Below are PBE values of mean nearest-neighbour distance, work function and density of states near the Fermi level for 10 films with (001) faces, obtained with CP2K.

| crystal | crystal structure | film | mean nearest-neighbour distance (Å) | work function (eV) | DOS within 0.2 eV of the Fermi level (states/eV per atom) |
|---|---|---|---|---|---|
| LaSc2Se3(001) | – | 9 Å, Sc at the surface | 2.827 | 3.5 | 0.642 |
| TiSi2(001) | Fddd | 8.5 Å | 2.507 | 3.7 | 0.764 |
| Ta(001) | bcc | 13.3 Å | 2.807 | 3.8 | 0.973 |
| VB(001) | Cmcm | 5.9 Å | 1.960 | 4.1 | 0.491 |
| TiGe2(001) | Fddd | 6.6 Å | 2.663 | 4.2 | 1.063 |
| ReMo2(001) | Fmmm | 19.9 Å | 2.685 | 4.2 | 1.006 |
| WSiGe(001) | Cmcm | 4.6 Å | 2.543 | 4.9 | 0.797 |
| Ni2Mo(001) | Immm | 3.8 Å | 2.594 | 5.0 | 2.143 |
| ReW2(001) | Fmmm | 6.6 Å | 2.657 | 5.0 | 0.991 |
| Pt(001) | fcc | 21.8 Å | 2.795 | 5.7 | 1.936 |

Extremes of work function: Pt(001) at 5.7 eV and LaSc2Se3(001) at 3.5 eV. Where the work function is larger, the density of states near the Fermi level is usually higher too. Counter to this, the density of states near the Fermi level of VB(001) (0.491 states/eV per atom) is lower than that of TiSi2(001) (0.764 states/eV per atom), although VB(001) has the larger work function (4.1 eV against 3.7 eV).